The outward shift of the neighbours, maximum shift of a host atom and defect formation energy listed here for 11 gallium vacancies in crystals that contain antimony are calculated values (PET-OMat-S, UPET 0.3.1).

| crystal | crystal structure | defect | mean outward shift of neighbours (Å) | max. shift of a host atom (Å) | defect formation energy (eV) |
|---|---|---|---|---|---|
| Al2Ga4SbP5 | Cm | Ga vacancy (site 2 of 4), cell of 23 atoms | −0.10 | 0.18 | 3.68 |
| Ga6SbAs2P3 | P3m1 | Ga vacancy (next to 1 As and 3 P), cell of 35 atoms | −0.12 | 0.31 | 3.18 |
| Ga3SbAs2 | P3m1 | Ga vacancy (site 1 of 6), cell of 47 atoms | −0.17 | 0.33 | 2.71 |
| Ga4Sb3As | R3m | Ga vacancy (site 3 of 4), cell of 31 atoms | −0.26 | 0.38 | 1.81 |
| Ga3SbAsP | P3m1 | Ga vacancy (next to 3 As and 1 Sb), cell of 23 atoms | −0.27 | 0.42 | 2.31 |
| Al2GaSb3 | Cm | Ga vacancy, cell of 35 atoms | −0.27 | 0.28 | 2.30 |
| GaInSb2 | R3m | Ga vacancy, cell of 27 atoms | −0.28 | 0.54 | 1.91 |
| Ga3InSb2As2 | Pmm2 | Ga vacancy (site 1 of 2), cell of 31 atoms | −0.29 | 0.51 | 2.07 |
| Ga5InSb4As2 | P3m1 | Ga vacancy (site 4 of 5), cell of 35 atoms | −0.29 | 0.38 | 2.05 |
| Ga3Sb2P | P3m1 | Ga vacancy (next to 4 Sb), cell of 23 atoms | −0.29 | 0.34 | 1.71 |
| Ga2InSb3 | Imm2 | Ga vacancy, cell of 29 atoms | −0.34 | 0.39 | 1.88 |

No crystal in the table exceeds the Ga vacancy in Al2Ga4SbP5 in defect formation energy (3.68 eV), and none falls below the Ga vacancy in Ga3Sb2P (1.71 eV). Crystals with a larger outward shift of the neighbours tend to have a higher defect formation energy. An exception: the Ga vacancy in Ga4Sb3As has a larger outward shift of the neighbours than the Ga vacancy in Ga3InSb2As2 (−0.26 Å against −0.29 Å), yet its defect formation energy is lower (1.81 eV against 2.07 eV). All defects are neutral. Defect energies refer to exchange of atoms with the pure elements.